**Maximum zone-centre phonon frequency without LO shift, minimum optical phonon frequency and mean nearest-neighbour distance for a set of crystals of two elements**

Below are calculated maximum zone-centre phonon frequency without LO shift, minimum optical phonon frequency and mean nearest-neighbour distance for 10 crystals of two elements. The calculations used RPBE and ran in GPAW 26.7.0.

```
crystal               max. phonon at Γ, no LO shift (cm⁻¹)  min. optical phonon at Γ (cm⁻¹)  mean nearest-neighbour distance (Å)
SiC (P6_3mc)                                           885                              190                               1.9069
MgF2 (fluorite)                                        372                              211                               2.1879
NiSi2 (fluorite)                                       307                              292                               2.3754
RuAs2 (Pnnm)                                           287                              124                               2.4787
Al2Pt (antifluorite)                                   281                              225                               2.5922
CdF2 (fluorite)                                        272                              173                               2.4028
PbF2 (fluorite)                                        228                               68                               2.6295
Pd3Sn (Cu3Au type)                                     181                               98                               2.8804
AuPd3 (Cu3Au type)                                     181                              111                               2.8560
HgTe (wurtzite)                                        117                               20                               2.9225
```

There is a clear trend. A higher maximum zone-centre phonon frequency without LO shift tends to come with a smaller mean nearest-neighbour distance. A few crystals may break it. Not every crystal fits. RuAs2 has a higher maximum zone-centre phonon frequency without LO shift than CdF2, 287 cm⁻¹ against 272 cm⁻¹. Yet its mean nearest-neighbour distance is larger, 2.4787 Å against 2.4028 Å. HgTe has the largest mean nearest-neighbour distance in the table, at 2.9225 Å. SiC has the smallest, at 1.9069 Å.